Crystals that contain sulfur: minimum optical phonon frequency and volume per atom

This file holds minimum optical phonon frequency and volume per atom for 11 crystals that contain sulfur. The values come from SevenNet-0 calculations run in SevenNet 0.13.0.

| crystal | structure | min. optical phonon at Γ (cm⁻¹) | volume per atom (Å³) |
|---|---|---|---|
| Ga3InGe2S8 | C222 | -191.20 | 20.879 |
| Ge4TeSeS2 | Pmmm | -174.03 | 22.909 |
| InBiSO2 | I4mm | -109.85 | 16.658 |
| YAlS3 | Imma | -93.93 | 20.302 |
| Li2CS3 | C2/m | -86.10 | 18.553 |
| SrMg2Sn2S5 | I4/mmm | -77.51 | 23.445 |
| Pb2SeS | P3m1 | -32.13 | 28.991 |
| Ti3Pb2S2 | R-3m | 60.42 | 20.470 |
| SrZrS2F2 | P4mm | 63.66 | 16.728 |
| Ce2TeS2 | P-3m1 | 66.66 | 28.926 |
| NaCoCuS2 | P3m1 | 72.85 | 16.757 |

The volume per atom is largest for Pb2SeS and smallest for InBiSO2. The values are 28.991 Å³ and 16.658 Å³. In this table, the volume per atom says little about the minimum optical phonon frequency. Compare InBiSO2 (volume per atom 16.658 Å³, minimum optical phonon frequency -109.85 cm⁻¹) with NaCoCuS2 (volume per atom 16.757 Å³, minimum optical phonon frequency 72.85 cm⁻¹). The volume per atom is close, the minimum optical phonon frequency is clearly different.

In the phonon table, imaginary frequencies have a minus sign. Any structure with such a frequency is not stable in this form.